# Results for crystals that contain bromine: formation energy and mean nearest-neighbour distance

This table holds the formation energy and mean nearest-neighbour distance of 10 crystals that contain bromine. All values were computed in UPET 0.3.1 at the PET-OMat-S level. Calculations of this kind do not show whether all of these crystals can be made. Some of them exist only on paper.

| crystal | formation energy (eV/atom) | mean nearest-neighbour distance (Å) |
|---|---|---|
| CsKBa4As2Br4 (Imm2) | −1.645 | 3.36 |
| KBr (rock salt) | −1.872 | 3.36 |
| CsGeI2Br (Fmmm) | −1.002 | 3.14 |
| KSn2Br5 (I4/mcm) | −1.172 | 2.93 |
| Cs2LiSbBr6 (Amm2) | −1.399 | 2.86 |
| MnTl2CoBr6 (P-3m1) | −0.809 | 2.78 |
| TiBrCl (Fddd) | −1.104 | 2.75 |
| Mg2AsBr (R3m) | −0.772 | 2.58 |
| Cu2BrCl (Pmc2_1) | −0.434 | 2.36 |
| Li6Br3N (I4/m) | −1.166 | 2.15 |

The highest formation energy in the set belongs to Cu2BrCl at −0.434 eV/atom, the lowest to KBr at −1.872 eV/atom. Crystals with a higher formation energy mostly have a smaller mean nearest-neighbour distance, though not in every case.

This does not hold for MnTl2CoBr6 against Li6Br3N. With −0.809 eV/atom its formation energy is higher than the −1.166 eV/atom of Li6Br3N, but its mean nearest-neighbour distance is larger: 2.78 Å compared with 2.15 Å. The 3 crystals that contain potassium have a mean formation energy of −1.563 eV/atom, the others one of −0.955 eV/atom. The formation energy is almost equal for KSn2Br5 (−1.172 eV/atom) and Li6Br3N (−1.166 eV/atom), but the mean nearest-neighbour distance is 2.93 Å for the first and 2.15 Å for the second.